# Calculated lattice parameter a and density for crystals of space group P-62m that contain phosphorus

The table below lists the lattice parameter a and density of 12 crystals of space group P-62m that contain phosphorus, all calculated with PBE in the unnamed plane-wave code.

```
crystal      a (Å)  density (g/cm³)
MgAuP       6.8635            7.878
MgAgP       6.8417            5.085
Mn3Pd3AsP2  6.4796            7.650
MgCuP       6.3656            4.413
Ga2Ni6P     6.3072            8.158
Mn3Cu3AsP2  6.2469            6.848
Co2NiPtP2   6.1462           10.001
Co2NiPdP2   6.1364            8.080
Mn2P        6.0730            6.743
Co2NiRhP2   6.0243            8.098
Mn3Ni3AsP2  5.9592            7.308
MnNiP       5.8585            7.007
```

A quick scan shows that the density ranges from 4.413 g/cm³ for MgCuP up to 10.001 g/cm³ for Co2NiPtP2. Next, look at lattice parameter a against density. Here the values do not follow any clear pattern. Here is a series in which only one element moves down its group: MgCuP 4.413 g/cm³, MgAgP 5.085 g/cm³, MgAuP 7.878 g/cm³. The density grows with each step.